Density and volume per atom of crystals of space group P4/nmm, a worked exercise

The density and volume per atom of 13 crystals of space group P4/nmm appear in the table that follows. They come from calculations with PBE, carried out in VASP. We should add that the mean atomic mass comes from the formula of each crystal rather than from the calculations.

\begin{tabular}{lrrr}
\hline
crystal & density (g/cm³) & mean atomic mass (u) & volume per atom (Å³) \\
\hline
Bi & 9.9 & 208.98 & 35.171 \\
Ta2Se & 12.0 & 146.96 & 20.312 \\
LaAgPbSb & 8.7 & 143.94 & 27.560 \\
LaSbTe & 6.8 & 129.42 & 31.447 \\
TaCu & 13.2 & 122.25 & 15.412 \\
LaGaPd2Sb & 8.4 & 108.65 & 21.489 \\
SnIBr & 4.9 & 108.50 & 36.671 \\
CeAsS & 6.2 & 82.37 & 21.920 \\
Sr2SeS & 4.0 & 71.57 & 29.576 \\
FeBrCl & 4.3 & 57.07 & 22.157 \\
CrBrCl & 4.0 & 55.78 & 22.954 \\
SnSO & 5.5 & 55.59 & 16.851 \\
TaPO5 & 5.6 & 41.70 & 12.266 \\
\hline
\end{tabular}

Splitting the table, the mean density is 10.3 g/cm³ for the 3 crystals that contain tantalum and 6.3 g/cm³ for the remaining ones. As a general tendency, where the mean atomic mass is higher, the density is higher too. Compare Sr2SeS with TaPO5. The mean atomic mass of Sr2SeS is higher (71.57 u against 41.70 u), while its density is lower (4.0 g/cm³ against 5.6 g/cm³). The atoms of Sr2SeS take up more room than those of TaPO5, at 29.576 Å³ against 12.266 Å³. Because density is the mean atomic mass divided by the volume per atom, that is the whole reason Sr2SeS is the less dense, even though its atoms are heavier. Comparing Bi with TaCu gives another exception. Although Bi has the higher mean atomic mass, at 208.98 u against 122.25 u, its density of 9.9 g/cm³ is lower than the 13.2 g/cm³ found for TaCu. Even with its heavier atoms, Bi is less dense than TaCu. This is explained entirely by the volume per atom, 35.171 Å³ for Bi compared with 15.412 Å³ for TaCu, because density equals mean atomic mass over volume per atom.